The table below lists maximum shift of a host atom and outward shift of the neighbours for 15 silicon vacancies in crystals that contain carbon. All values were calculated at the PBE level with GPAW 26.7.0.

```
crystal     crystal structure                                                               defect  max. shift of a host atom (Å)  mean outward shift of neighbours (Å)
Si6SnC                    R3m                 Si vacancy (next to 3 Si and 1 Sn), cell of 31 atoms                           0.87                                 -0.30
Si3C                    P-4m2                          Si vacancy (next to 4 Si), cell of 31 atoms                           0.43                                 -0.24
SiC7                    P-42m  Si vacancy, −1% biaxial strain in the (001) plane, cell of 31 atoms                           0.06                                 -0.05
Si6GeC5                  P31m                           Si vacancy (site 1 of 3), cell of 35 atoms                           1.82                                  0.06
Si4GeSn2C5               P3m1                           Si vacancy (site 1 of 4), cell of 35 atoms                           0.39                                  0.08
ZrSi5C6                    R3                           Si vacancy (site 3 of 3), cell of 23 atoms                           0.15                                  0.11
SiC                       R3m  Si vacancy, −1% biaxial strain in the (111) plane, cell of 53 atoms                           0.20                                  0.18
NbSi2C3                  P3m1                           Si vacancy (site 1 of 2), cell of 23 atoms                           0.28                                  0.24
Si7Ge2C5                   Cm                           Si vacancy (site 7 of 7), cell of 27 atoms                           0.42                                  0.35
Si5C                     C2/m                           Si vacancy (site 3 of 5), cell of 23 atoms                           0.36                                  0.36
TaSiC2                   P3m1                           Si vacancy (site 1 of 3), cell of 35 atoms                           0.43                                  0.36
ZrSiC2                    R3m                                         Si vacancy, cell of 27 atoms                           0.56                                  0.47
Si2GeC                   P3m1                           Si vacancy (site 1 of 6), cell of 35 atoms                           0.49                                  0.48
Si4Ge2SnC3               P3m1                           Si vacancy (site 3 of 4), cell of 29 atoms                           0.79                                  0.64
HgSiSeC                     –                                  Si vacancy, sheet, cell of 35 atoms                           0.87                                  0.87
```

Sorting the crystals by maximum shift of a host atom gives no systematic ordering of the outward shift of the neighbours. The Si vacancy in HgSiSeC has the largest outward shift of the neighbours in this set (0.87 Å). The smallest value is that of the Si vacancy in Si6SnC (-0.30 Å).